The table below lists the elastic constant C11, formation energy and longitudinal speed of sound of 9 crystals of space group P6/mmm, which I calculated with PET-OMat-S in UPET 0.3.1.

```
crystal   C11 (GPa)  formation energy (eV/atom)  longitudinal speed of sound (km/s)
Li2Ag         49.29                     -0.1812                                 3.5
ThCo2        183.23                     -0.2307                                 3.6
LaPd3Pt2     188.05                     -0.6380                                 4.1
ThPt5        284.69                     -0.8283                                 4.1
LuCo5        196.28                     -0.1297                                 4.6
SrNi5        167.16                     -0.0165                                 5.1
YCo6Ge6      263.61                     -0.3445                                 5.7
ThRu3Si2     326.93                     -0.7314                                 5.8
TaFe6Si6     278.98                     -0.4069                                 6.5
```

The formation energy ranges from -0.8283 eV/atom for ThPt5 to -0.0165 eV/atom for SrNi5. The data show an inverse link between formation energy and elastic constant C11, although some crystals may not follow it. I find that LuCo5 and ThCo2 break the tendency. LuCo5 has the higher formation energy (-0.1297 eV/atom to -0.2307 eV/atom), while its elastic constant C11, 196.28 GPa, is higher than that of ThCo2, 183.23 GPa. Mean formation energy: -0.5968 eV/atom for the 3 crystals that contain thorium, -0.2861 eV/atom for the others.